Tin-doped crystals that contain nitrogen: distance to the site's neighbours and substitution energy

Below are the distance to the site's neighbours and substitution energy of 13 tin-doped crystals that contain nitrogen. The calculations used PBEsol as implemented in the unnamed code.

| crystal | crystal structure | defect | mean distance to neighbours (Å) | substitution energy (eV) |
|---|---|---|---|---|
| HfMoCN | P3m1 | Sn-doped, cell of 36 atoms | 2.4266 | 3.7 |
| WMo3N4 | Cm | Sn-doped, cell of 32 atoms | 2.3161 | 4.3 |
| MoN | P6_3mc | Sn-doped, cell of 32 atoms | 2.2976 | 4.9 |
| Y2ScInN4 | C2/m | Sn-doped, cell of 32 atoms | 2.2931 | 0.5 |
| YSc2InN4 | I-4m2 | Sn-doped, −0.75% biaxial strain in the (001) plane, cell of 40 atoms | 2.2799 | 0.6 |
| Ga6P5N | Cm | Sn-doped, cell of 36 atoms | 2.2575 | 0.9 |
| Hf3Ti3C2N4 | Cm | Sn-doped, cell of 36 atoms | 2.2229 | 6.0 |
| HfTiN2 | P-6m2 | Sn-doped, cell of 36 atoms | 2.2101 | 6.8 |
| Zr2Ti3N5 | R-3m | Sn-doped, cell of 40 atoms | 2.1747 | 6.5 |
| ZrTi4N5 | C2/m | Sn-doped, cell of 30 atoms | 2.1669 | 6.4 |
| Ga3In2AsN4 | P1 | Sn-doped, cell of 30 atoms | 2.1326 | 1.6 |
| ZnGeN2 | Pna2_1 | Sn-doped, cell of 32 atoms | 2.0391 | 1.2 |
| Si2CN4 | Aea2 | Sn-doped, cell of 28 atoms | 1.8839 | 3.8 |

Sn-doped HfTiN2 has the highest substitution energy in the table, 6.8 eV, and Sn-doped Y2ScInN4 has the lowest substitution energy, 0.5 eV. No clear trend links the distance to the site's neighbours to the substitution energy across these crystals. The distance to the site's neighbours hardly separates Sn-doped MoN (2.2976 Å) from Sn-doped Y2ScInN4 (2.2931 Å). Their substitution energies, 4.9 eV and 0.5 eV, are clearly apart. The mean substitution energy is 6.4 eV among the 4 crystals that contain titanium and 2.4 eV among the rest.